### Densities of crystals of space group R3m

Here we list 18 crystals of space group R3m together with their densities. The values are results of rev-vdW-DF2 calculations that we run in VASP 6.6.1. The formula gives the mean atomic mass, so no calculation enters it.

| crystal | mean atomic mass (u) | density (g/cm³) |
|---|---|---|
| GaTlTeSe | 120 | 6.5 |
| InGe2SbSe5 | 86 | 5.7 |
| Al2Ga3As2N3 | 45 | 4.8 |
| AlBN2 | 16 | 3.3 |
| SnPb4Te4Se | 154 | 7.7 |
| Cd4SnSeS4 | 78 | 5.9 |
| Bi3SbTe6 | 151 | 7.3 |
| MgZnSeS | 50 | 3.6 |
| Si3Ge2C5 | 29 | 4.0 |
| GaAuO2 | 75 | 9.1 |
| KIO3 | 43 | 4.1 |
| InBi3Se6 | 122 | 7.2 |
| In2PbTe2S2 | 108 | 6.4 |
| ZnSnO3 | 46 | 6.4 |
| GaIn3Se2S2 | 80 | 4.9 |
| TiMoS4 | 45 | 4.1 |
| Ga2Te2Se | 95 | 6.2 |
| Ga2TeSe2 | 85 | 5.9 |

The density ranges from 3.3 g/cm³ for AlBN2 to 9.1 g/cm³ for GaAuO2. Crystals with a higher density mostly have a higher mean atomic mass as well. Compare GaAuO2 with In2PbTe2S2: GaAuO2 has the higher density, 9.1 g/cm³ against 6.4 g/cm³, while its mean atomic mass of 75 u is lower than the 108 u of In2PbTe2S2. In2PbTe2S2 is less dense than GaAuO2 even though its atoms are heavier. The reason is that they take up more room: 27.9 Å³ per atom against 13.6 Å³. The tendency also fails for ZnSnO3 and InGe2SbSe5. ZnSnO3 reaches a higher density than InGe2SbSe5, 6.4 g/cm³ against 5.7 g/cm³, and still ends up with a lower mean atomic mass: 46 u compared with 86 u. Although InGe2SbSe5 has the heavier atoms, it has the lower density. Its volume per atom of 25.3 Å³, against 12.1 Å³ for ZnSnO3, more than makes up for the extra mass. On average, the density comes to 6.7 g/cm³ for the 6 crystals that contain tellurium and to 5.3 g/cm³ for the rest.